The table below gives the bulk modulus, Poisson's ratio, linear thermal expansion coefficient at 300 K and shear modulus of 11 crystals of space group P4/mmm, calculated with PET-OMAD-S in UPET 0.3.1.

```
crystal  bulk modulus (GPa)  Poisson's ratio  linear thermal expansion at 300 K (×10⁻⁶/K)  shear modulus (GPa)
SnPb                   48.1           0.4101                                         27.6                    9
RbKF2                  28.9           0.2673                                         43.4                   16
YPbS2                  74.9           0.3544                                         14.8                   24
SrPbF4                 74.4           0.3490                                         22.5                   25
YScS2                  98.7           0.2968                                         10.9                   46
Sc2CuRu               117.6           0.3101                                         11.1                   51
SrCuO2                119.5           0.2679                                         11.9                   66
NiCu                  189.9           0.3414                                         14.1                   67
Ti2FeRe               200.9           0.3255                                          7.7                   79
AgRu3                 236.8           0.2876                                          9.8                  117
ZrNbC2                247.9           0.2423                                          6.5                  154
```

The bulk modulus is highest for ZrNbC2 and lowest for RbKF2, with values of 247.9 GPa and 28.9 GPa. On the whole, the shear modulus and the bulk modulus rise together: a higher shear modulus mostly goes with a higher bulk modulus.

Compare RbKF2 with SnPb: the shear modulus is 16 GPa for RbKF2 and 9 GPa for SnPb, so RbKF2 has the higher shear modulus. Its bulk modulus, however, is lower, 28.9 GPa against 48.1 GPa. Of the crystals listed, 3 contain lead. Their mean bulk modulus is 65.8 GPa, compared with 155.0 GPa for the others.